The table lists the electron–phonon coupling constant, c-axis phonon-limited resistivity at 300 K, minimum optical phonon frequency and basal-plane Drude plasma energy of 8 crystals of two elements, which we calculate with PBEsol in the unnamed plane-wave code.

| crystal | structure | electron–phonon coupling λ | c-axis phonon-limited resistivity at 300 K (μΩ cm) | min. optical phonon at Γ (cm⁻¹) | basal-plane Drude plasma energy (eV) |
|---|---|---|---|---|---|
| Ta3Nb2 | I4/mmm | 1.05 | 16.6 | 63.35 | 8.77 |
| Ru3Si2 | P-3m1 | 0.84 | 30.4 | 111.15 | 6.63 |
| Zr2Ag | I4/mmm | 0.42 | 22.2 | 119.53 | 4.00 |
| PdPt | P4/mmm | 0.40 | 8.1 | 151.86 | 7.92 |
| LiPd | WC type | 0.14 | 9.6 | 191.26 | 7.35 |
| VSe | WC type | 0.24 | 12.9 | 304.09 | 3.75 |
| MoP | WC type | 0.27 | 8.3 | 410.49 | 5.28 |
| ScB2 | P6/mmm | 0.30 | 8.7 | 427.64 | 5.81 |

- The minimum optical phonon frequency ranges from 63.35 cm⁻¹ for Ta3Nb2 to 427.64 cm⁻¹ for ScB2.
- Crystals with a higher minimum optical phonon frequency mostly have a smaller electron–phonon coupling constant.
- An exception is ScB2, whose minimum optical phonon frequency of 427.64 cm⁻¹ is higher than that of LiPd (191.26 cm⁻¹), while its electron–phonon coupling constant, 0.30, is larger than that of LiPd, 0.14.